Computed values for boron-doped crystals: distance to the site's neighbours and change in volume per atom

This table gives calculated values of the distance to the site's neighbours and change in volume per atom for 16 boron-doped crystals. The calculations were carried out with HSE06 in the unnamed code.

```json
[
  {"crystal": "YC2", "crystal structure": "I4/mmm", "defect": "B-doped, cell of 24 atoms", "mean distance to neighbours (Å)": 1.3938, "change in volume (%)": 1.1},
  {"crystal": "In2Ge2O7", "crystal structure": "C2/m", "defect": "B-doped, cell of 33 atoms", "mean distance to neighbours (Å)": 1.4816, "change in volume (%)": -3.2},
  {"crystal": "Y2Si2O7", "crystal structure": "C2/m", "defect": "B-doped, cell of 33 atoms", "mean distance to neighbours (Å)": 1.4890, "change in volume (%)": -1.7},
  {"crystal": "ZnGa2O4", "crystal structure": "spinel", "defect": "B-doped, cell of 56 atoms", "mean distance to neighbours (Å)": 1.5695, "change in volume (%)": -1.3},
  {"crystal": "GeS2", "crystal structure": "Fdd2", "defect": "B-doped, cell of 36 atoms", "mean distance to neighbours (Å)": 1.9194, "change in volume (%)": -1.4},
  {"crystal": "TiWSi3C5", "crystal structure": "P3m1", "defect": "B-doped, cell of 40 atoms", "mean distance to neighbours (Å)": 2.0124, "change in volume (%)": 0.8},
  {"crystal": "Nb2Si3C5", "crystal structure": "P3m1", "defect": "B-doped, cell of 40 atoms", "mean distance to neighbours (Å)": 2.0763, "change in volume (%)": 0.6},
  {"crystal": "GaP", "crystal structure": "zinc blende", "defect": "B-doped, cell of 54 atoms", "mean distance to neighbours (Å)": 2.0821, "change in volume (%)": -1.9},
  {"crystal": "Ti2GaC", "crystal structure": "P6_3/mmc", "defect": "B-doped, cell of 32 atoms", "mean distance to neighbours (Å)": 2.1401, "change in volume (%)": 0.9},
  {"crystal": "Ge", "crystal structure": "P6_3/mmc", "defect": "B-doped, cell of 48 atoms", "mean distance to neighbours (Å)": 2.1413, "change in volume (%)": -2.1},
  {"crystal": "InAs", "crystal structure": "zinc blende", "defect": "B-doped, cell of 32 atoms", "mean distance to neighbours (Å)": 2.1657, "change in volume (%)": -4.3},
  {"crystal": "MoN", "crystal structure": "WC type", "defect": "B-doped, cell of 36 atoms", "mean distance to neighbours (Å)": 2.1857, "change in volume (%)": 0.4},
  {"crystal": "WN", "crystal structure": "WC type", "defect": "B-doped, cell of 36 atoms", "mean distance to neighbours (Å)": 2.1925, "change in volume (%)": 0.6},
  {"crystal": "GaSb", "crystal structure": "zinc blende", "defect": "B-doped, cell of 32 atoms", "mean distance to neighbours (Å)": 2.3466, "change in volume (%)": -2.9},
  {"crystal": "ZrHf2C2", "crystal structure": "R-3m", "defect": "B-doped, cell of 35 atoms", "mean distance to neighbours (Å)": 2.3537, "change in volume (%)": 0.8},
  {"crystal": "GaIn3Sb4", "crystal structure": "I-42m", "defect": "B-doped, cell of 32 atoms", "mean distance to neighbours (Å)": 2.3555, "change in volume (%)": -2.9}
]
```

Knowing the distance to the site's neighbours of a crystal in this table does not allow a reliable guess at its change in volume per atom. Of the crystals listed, 3 contain oxygen. Their mean distance to the site's neighbours is 1.5134 Å, while the mean for all others is 2.1050 Å. A similar distance to the site's neighbours does not guarantee a similar change in volume per atom. For B-doped InAs the two values are 2.1657 Å and −4.3 %, and for B-doped WN they are 2.1925 Å and 0.6 %. In this set, B-doped GaIn3Sb4 stands at the top in distance to the site's neighbours, with 2.3555 Å, and B-doped YC2 at the bottom, with 1.3938 Å.